**Summary of mean nearest-neighbour distance and density across crystals with the cubic perovskite structure that contain fluorine**

This table holds mean nearest-neighbour distance and density of 6 crystals with the cubic perovskite structure that contain fluorine, each computed with PBE+D3(BJ) using CP2K.

```
crystal,mean nearest-neighbour distance (Å),density (g/cm³)
NaMgF3,2.1249,2.86
KMgF3,2.1759,3.08
RbMgF3,2.2196,4.02
CsCaF3,2.4696,4.02
CsMgF3,2.2896,4.70
CsPbF3,2.6503,5.62
```

The density spans 2.86 g/cm³ (NaMgF3) to 5.62 g/cm³ (CsPbF3). Crystals with a higher density mostly have a larger mean nearest-neighbour distance.

CsMgF3 and CsCaF3 run against this: CsMgF3 has the higher density (4.70 g/cm³ against 4.02 g/cm³), yet its mean nearest-neighbour distance is smaller, 2.2896 Å against 2.4696 Å. Along NaMgF3 2.86 g/cm³, KMgF3 3.08 g/cm³, RbMgF3 4.02 g/cm³, CsMgF3 4.70 g/cm³, one element moves down its group and the density rises at each step.